**Minimum direct gap and effective electron mass for crystals that contain cadmium**

I calculated the minimum direct gap and effective electron mass for 7 crystals that contain cadmium with TPSS, using VASP 6.6.1, and list the results below. The crystal structures were relaxed beforehand with PBE. The mean atomic mass is not a calculated result but follows directly from the formula.

| crystal | minimum direct gap (eV) | electron mass (mₑ) | mean atomic mass (u) |
|---|---|---|---|
| MgCdW2O8 (P2) | 3.10 | 2.39 | 53 |
| Cs2CdFeGe6N6 (Fm-3m) | 1.77 | 0.61 | 60 |
| TiCdSbN (P3m1) | 0.86 | 0.45 | 74 |
| CdPbSe2 (P3m1) | 1.67 | 0.38 | 119 |
| CdPbTe2 (P3m1) | 1.42 | 0.34 | 144 |
| AlInCdO4 (R3m) | 1.10 | 0.21 | 45 |
| Cd3Te2Se (P3m1) | 0.45 | 0.06 | 112 |

I see a general tendency for minimum direct gap and effective electron mass to increase together. CdPbTe2 goes against this. Its minimum direct gap is larger than that of TiCdSbN (1.42 eV against 0.86 eV), yet its effective electron mass is smaller (0.34 mₑ against 0.45 mₑ). The minimum direct gap is largest for MgCdW2O8 and smallest for Cd3Te2Se.